Calculations with r2SCAN+D3(BJ) in VASP 6.6.1 give the mean nearest-neighbour distance, band gap and energy above the bulk shown here. The set holds 8 single layers.

<table>
<tr><th>crystal</th><th>mean nearest-neighbour distance (Å)</th><th>band gap (eV)</th><th>energy above the bulk (J/m²)</th></tr>
<tr><td>TiPBr</td><td>2.49</td><td>1.600</td><td>0.38</td></tr>
<tr><td>GaIn5Se6</td><td>2.59</td><td>1.965</td><td>0.25</td></tr>
<tr><td>ZnGeCl6</td><td>2.33</td><td>3.122</td><td>0.19</td></tr>
<tr><td>TaMoSe2S2</td><td>2.47</td><td>0.000</td><td>0.45</td></tr>
<tr><td>Pt2Se3S</td><td>2.45</td><td>1.647</td><td>0.43</td></tr>
<tr><td>BiBrO</td><td>2.61</td><td>2.872</td><td>0.32</td></tr>
<tr><td>TaPtTe2Se2</td><td>2.59</td><td>0.000</td><td>0.42</td></tr>
<tr><td>W2MoSeS5</td><td>2.41</td><td>1.847</td><td>0.45</td></tr>
</table>

- Of the crystals listed, 3 contain sulfur. On average their energy above the bulk is 0.44 J/m², against 0.31 J/m² for the rest.
- Band gap and energy above the bulk tend to move in opposite directions. Where the band gap is larger, the energy above the bulk is mostly lower.
- Take W2MoSeS5 and TaPtTe2Se2. W2MoSeS5 has the larger band gap, 1.847 eV against 0.000 eV. But its energy above the bulk is higher, 0.45 J/m² against 0.42 J/m².